**Crystals that contain iodine: formation energy, density and mean nearest-neighbour distance**

Calculations with PET-MAD-S 1.6+D3(BJ) in UPET provide the formation energy, density and mean nearest-neighbour distance of the 13 crystals that contain iodine shown in the table below.

```
crystal,formation energy (eV/atom),density (g/cm³),mean nearest-neighbour distance (Å)
Li4I3Cl (Pm-3m),-1.6773,3.87,2.88
Cs2SnPbICl5 (Pmmm),-1.6617,3.97,3.02
Zn2PI (R3m),-0.4579,4.79,2.39
SnPI (Cm),-0.0920,4.98,2.70
As2SeSI2 (Pmn2_1),-0.3177,5.04,2.54
BiSbI6 (P312),-0.7224,5.44,3.04
Ag2IBr (R3m),-0.4641,5.45,2.72
ZnCdAsI (P3m1),-0.4396,5.46,2.58
BiI3 (P-31m),-0.7961,5.79,3.09
BiSbS2I2 (Pmc2_1),-0.6073,5.89,2.74
CuI (zinc blende),-0.3320,5.95,2.59
ThTe2I2 (C2/m),-1.3587,5.95,3.01
HgIBr (P-4m2),-0.6397,6.19,2.74
```

Of the crystals listed, BiI3 has the largest mean nearest-neighbour distance, at 3.09 Å, and Zn2PI the smallest mean nearest-neighbour distance, at 2.39 Å. As a rule, though with some exceptions, the crystals with a higher formation energy are those with a smaller mean nearest-neighbour distance.

SnPI departs from this tendency. Its formation energy is higher than that of Zn2PI (-0.0920 eV/atom against -0.4579 eV/atom), yet its mean nearest-neighbour distance is larger (2.70 Å against 2.39 Å). A similar exception is presented by BiSbI6 and Li4I3Cl. Of the two, BiSbI6 has the higher formation energy (-0.7224 eV/atom and -1.6773 eV/atom, respectively), while its mean nearest-neighbour distance of 3.04 Å is nonetheless larger than the value of 2.88 Å obtained for Li4I3Cl.